Calculations with PBE in CP2K 2026.2 yield the band gaps of 10 crystals of space group R3m that contain sulfur, which the table collects. All structures used here had first been relaxed with LDA. Only the mean atomic mass comes from the formula. It is not an outcome of the calculations.

\begin{tabular}{lrr}
\hline
crystal & band gap (eV) & mean atomic mass (u) \\
\hline
HgPbTeS & 0.158 & 142 \\
CdHgTeS & 0.000 & 118 \\
Cd5Te4S & 0.363 & 110 \\
ZnHgTeS & 0.000 & 106 \\
Zn3Cd2Se2S3 & 1.223 & 68 \\
Zn5Se2S3 & 1.655 & 58 \\
MgZn3CdS5 & 1.822 & 49 \\
ZnS & 2.375 & 49 \\
MgZn4S5 & 2.356 & 45 \\
Mg2SeS & 2.678 & 40 \\
\hline
\end{tabular}

Averaged over the 4 crystals that contain tellurium, the band gap is 0.130 eV. Over the remaining crystals it is 2.018 eV. As a tendency, the mean atomic mass is lower in those crystals whose band gap is larger. HgPbTeS and ZnHgTeS go against this tendency: HgPbTeS has the larger band gap of the two (0.158 eV against 0.000 eV), yet its mean atomic mass, 142 u, is higher than that of ZnHgTeS, 106 u.

These calculations leave open whether all the crystals can be made, and a number of them exist only on paper.